For 7 crystals of the NiAs type, the longitudinal speed of sound, bulk modulus and lattice parameter a were calculated with MACE-MPA-0, using MACE 0.3.16, and the results are collected in the following table.

| crystal | longitudinal speed of sound (km/s) | bulk modulus (GPa) | a (Å) |
|---|---|---|---|
| PbS | 3.3 | 47.7 | 4.175 |
| PtSb | 3.6 | 120.3 | 4.226 |
| PdSb | 3.9 | 100.5 | 4.178 |
| NiSb | 4.7 | 108.5 | 3.983 |
| GaP | 5.2 | 92.7 | 3.579 |
| CoRh | 6.0 | 225.8 | 2.664 |
| AlN | 12.0 | 274.1 | 2.847 |

As the lattice parameter a increases, the longitudinal speed of sound mostly decreases. Compare PtSb with PbS. The lattice parameter a is larger for PtSb (4.226 Å, against 4.175 Å), while the longitudinal speed of sound of PtSb is higher (3.6 km/s, against 3.3 km/s).

Separating the 3 crystals that contain antimony from the others gives mean longitudinal speeds of sound of 4.1 km/s and 6.6 km/s, respectively. The longitudinal speed of sound is highest for AlN, at 12.0 km/s, and lowest for PbS, at 3.3 km/s.